Point defects in crystals that contain gold compared by maximum atomic spin moment and defect formation energy

Here we look at 8 point defects in crystals that contain gold. For each one, the maximum atomic spin moment and defect formation energy were computed with PBEsol, using VASP, and the results are collected in the table.

| crystal | crystal structure | defect | max. spin moment of an atom (μB) | defect formation energy (eV) |
|---|---|---|---|---|
| MnAlFeAu | F-43m | Mn vacancy, cell of 31 atoms | 3.1 | 0.908 |
| CrAuS2 | R-3m | C interstitial, cell of 33 atoms | 2.8 | 3.400 |
| Fe6AuPt | P4/mmm | Au-on-Fe antisite (next to 8 Fe and 4 Pt), cell of 32 atoms | 2.6 | 0.229 |
| Co3Au | Cu3Au type | Au vacancy, cell of 31 atoms | 1.8 | 2.776 |
| AgAuF4 | I4/mcm | F vacancy, cell of 23 atoms | 0.4 | 2.929 |
| LiLa4AuO8 | Cmmm | H interstitial, cell of 29 atoms | 0.4 | 0.506 |
| Cs6CuAuO2 | P-6m2 | Cs vacancy (site 2 of 2), cell of 29 atoms | 0.2 | 2.274 |
| RbAuSe | Cmcm | Au-on-Se antisite, +1.6% biaxial strain in the (100) plane, cell of 24 atoms | 0.2 | 2.856 |

For defect formation energy, the table runs from 0.229 eV for the Au-on-Fe antisite in Fe6AuPt up to 3.400 eV for the C interstitial in CrAuS2. If you look for a link between defect formation energy and maximum atomic spin moment here, you will not find a clear one. The defect energies are for neutral defects, with atoms exchanged with the pure elements.